Below are WC values of minimum direct gaps for 8 crystals that contain aluminium, obtained with Elk. Before these calculations, each structure was relaxed with PBE. The column of mean atomic mass follows directly from each formula.

```
crystal,minimum direct gap (eV),mean atomic mass (u)
AlH3 (R-3c),2.166,7.50
Al2CS (R3m),1.748,24.51
Sc2AlN3 (P-3m1),1.806,26.49
GaAlN2 (R-3m),2.549,31.18
GaAlP2 (P3m1),1.426,39.66
Al3InP4 (Amm2),1.403,39.96
AlAs (zinc blende),1.648,50.95
GaAlAs2 (P-4m2),0.738,61.64
```

A larger minimum direct gap tends to go with a lower mean atomic mass. Counter to this, the mean atomic mass of GaAlN2 (31.18 u) is higher than that of Al2CS (24.51 u), although GaAlN2 has the larger minimum direct gap (2.549 eV against 1.748 eV). Among these crystals, GaAlN2 shows the largest minimum direct gap and GaAlAs2 the smallest, with 2.549 eV and 0.738 eV.